The table lists the effective hole mass, effective electron mass and minimum direct gap of 7 crystals of two elements, which I calculated with GLLB-SC in GPAW 26.7.0. The geometries used here had been relaxed with r2SCAN in advance. The mean atomic mass requires no calculation beyond the formula itself.

| crystal | mean atomic mass (u) | hole mass (mₑ) | electron mass (mₑ) | minimum direct gap (eV) |
|---|---|---|---|---|
| BaS (rock salt) | 85 | 0.7 | 0.47 | 4.627 |
| B6P (R-3m) | 14 | 0.6 | 0.37 | 3.819 |
| AuCl (I4_1/amd) | 116 | 0.6 | 1.25 | 3.154 |
| SrSe (rock salt) | 83 | 0.5 | 0.42 | 4.975 |
| B6Sb (R-3m) | 27 | 0.5 | 0.22 | 3.241 |
| CsAu (CsCl type) | 165 | 0.3 | 0.31 | 3.508 |
| Si5Sn (P3m1) | 43 | 0.2 | 0.30 | 0.819 |

Of all entries, AuCl shows the largest effective electron mass, at 1.25 mₑ, while the smallest effective electron mass belongs to B6Sb, at 0.22 mₑ. As a tendency, I see a larger effective hole mass in the crystals whose effective electron mass is larger. CsAu and B6Sb go against this. CsAu has the larger effective electron mass of the two (0.31 mₑ against 0.22 mₑ), but its effective hole mass of 0.3 mₑ is smaller than the 0.5 mₑ of B6Sb.